**Table of outward shift of the neighbours, density of states near the Fermi level and defect formation energy: point defects in crystals that contain niobium**

For 7 point defects in crystals that contain niobium, the table shows outward shift of the neighbours, density of states near the Fermi level and defect formation energy. These are results of r2SCAN calculations run in VASP.

| crystal | crystal structure | defect | mean outward shift of neighbours (Å) | DOS within 0.4 eV of the Fermi level (states/eV per atom) | defect formation energy (eV) |
|---|---|---|---|---|---|
| Nb2CN | Imma | N-on-C antisite (site 2 of 2), cell of 32 atoms | 0.08 | 0.35 | −1.1 |
| NbW3 | Cmmm | W-on-Nb antisite, cell of 36 atoms | −0.02 | 0.42 | −0.2 |
| Ta5NbN6 | Pmm2 | Nb-on-Ta antisite (site 1 of 3), cell of 24 atoms | 0.01 | 0.06 | −0.1 |
| Hf2NbC3 | I4/mmm | Nb-on-Hf antisite, cell of 30 atoms | −0.02 | 0.24 | 0.9 |
| NbAlWC | P-6m2 | W vacancy, cell of 31 atoms | −0.04 | 0.35 | 1.1 |
| Ti5Nb3Si8 | Cmmm | Nb vacancy (next to 2 Nb, 8 Si and 2 Ti), cell of 31 atoms | −0.12 | 0.59 | 1.8 |
| Nb2W3 | I4/mmm | W vacancy (next to 4 Nb and 4 W), cell of 24 atoms | −0.05 | 0.65 | 3.7 |

At the top of the range in outward shift of the neighbours stands the N-on-C antisite in Nb2CN, with 0.08 Å. At the bottom stands the Nb vacancy in Ti5Nb3Si8, with −0.12 Å. Broadly, as the defect formation energy rises here, the outward shift of the neighbours falls. The Nb-on-Ta antisite in Ta5NbN6 goes against this. Its defect formation energy is higher than that of the W-on-Nb antisite in NbW3 (−0.1 eV against −0.2 eV), yet its outward shift of the neighbours is larger (0.01 Å against −0.02 Å). Mean outward shift of the neighbours: 0.01 Å for the 3 crystals that contain carbon, −0.04 Å for the rest.

All defects are taken as neutral, with energies referred to the pure elements as the source and sink of atoms.